### Crystals of space group P-3m1: calculated density, mean nearest-neighbour distance and band gap

For each of the 10 crystals of space group P-3m1 below, the density, mean nearest-neighbour distance and band gap were calculated with PBEsol, using ABINIT.

| crystal | density (g/cm³) | mean nearest-neighbour distance (Å) | band gap (eV) |
|---|---|---|---|
| CdPb2Te3 | 8.07 | 3.115 | 0.0 |
| Ta2CrC3 | 12.24 | 2.147 | 0.0 |
| Hf2TiC3 | 10.62 | 2.245 | 0.0 |
| Ta2VC3 | 12.09 | 2.159 | 0.0 |
| Sc2AlN3 | 4.29 | 2.156 | 0.3 |
| BaMg2Bi2 | 5.99 | 3.073 | 0.5 |
| SrZn2N2 | 6.22 | 2.214 | 0.6 |
| CaMg2Sb2 | 3.97 | 2.917 | 0.7 |
| LiGaS2 | 3.62 | 2.493 | 1.4 |
| Cs3Sb2Br9 | 4.38 | 2.982 | 1.8 |

The 3 crystals that contain carbon have a mean band gap of 0.0 eV. For the remainder the mean is 0.8 eV. The band gap and the density tend to move in opposite directions across the table. The tendency does not hold for SrZn2N2 and Sc2AlN3. Although SrZn2N2 has a higher density (6.22 g/cm³, against 4.29 g/cm³ for Sc2AlN3), its band gap of 0.6 eV is larger than the 0.3 eV of Sc2AlN3. Another exception is Cs3Sb2Br9, whose density of 4.38 g/cm³ is higher than the 3.97 g/cm³ of CaMg2Sb2, while its band gap of 1.8 eV is nonetheless larger than that of CaMg2Sb2, which is 0.7 eV.

The band gaps here come from PBEsol, which usually underestimates them compared with measurement.